For 11 crystals that contain tantalum, the density and mean nearest-neighbour distance were calculated with rVV10 in VASP and collected in the table below. The mean atomic mass in the table was not a result of the calculations but followed from the formula.

| crystal | mean atomic mass (u) | density (g/cm³) | mean nearest-neighbour distance (Å) |
|---|---|---|---|
| Ta3VSe2S6 (P3m1) | 79 | 6.41 | 2.497 |
| Ta2O5 (C2/m) | 63 | 7.31 | 1.937 |
| TaMoTeSe3 (P3m1) | 107 | 7.56 | 2.642 |
| TaW3Se2S6 (P3m1) | 90 | 7.61 | 2.481 |
| TaCoTe2Se2 (P-6m2) | 109 | 7.63 | 2.619 |
| TaVP2 (Imm2) | 73 | 8.13 | 2.462 |
| TaO2 (Pa-3) | 71 | 10.56 | 2.092 |
| Ta2NbVN4 (Pmm2) | 70 | 10.90 | 2.199 |
| Ta2Al3Pt (R-3m) | 106 | 11.08 | 2.678 |
| TaN (rock salt) | 97 | 14.58 | 2.231 |
| TaW7 (P-4m2) | 183 | 17.91 | 2.644 |

Of all entries, Ta2Al3Pt had the largest mean nearest-neighbour distance, at 2.678 Å, and Ta2O5 the smallest, at 1.937 Å. A higher mean atomic mass tended to go with a larger mean nearest-neighbour distance in this table. TaCoTe2Se2 and Ta2Al3Pt did not fit this. The mean atomic mass of TaCoTe2Se2 was higher (109 u against 106 u), but its mean nearest-neighbour distance, 2.619 Å, was smaller than the 2.678 Å of Ta2Al3Pt.